Here are Fermi velocity and density of states near the Fermi level for 11 elemental crystals. Every value was calculated with PBE, using FLEUR MaX-R8.1. The crystal structures had been relaxed with r2SCAN before these calculations.

```
crystal        mean Fermi velocity (×10⁵ m/s)  DOS within 0.2 eV of the Fermi level (states/eV per atom)
Si (I4_1/amd)                           12.78                                                       0.35
Ti (bcc)                                 2.95                                                       2.31
Zr (hcp)                                 2.89                                                       1.02
Au (fcc)                                13.27                                                       0.29
Te (Pm-3m)                              15.84                                                       0.56
Al (P6_3/mmc)                           12.98                                                       0.39
Al (I4_1/amd)                           13.80                                                       0.49
Cs (bcc)                                 5.55                                                       1.28
Zr (fcc)                                 4.76                                                       1.52
Zr (bcc)                                 3.99                                                       1.84
Nb (bcc)                                 5.56                                                       1.53
```

In general, a higher density of states near the Fermi level goes with a lower Fermi velocity in this table. Te goes against this: its density of states near the Fermi level is higher than that of Si (0.56 states/eV per atom against 0.35 states/eV per atom), yet its Fermi velocity is higher, 15.84 ×10⁵ m/s against 12.78 ×10⁵ m/s.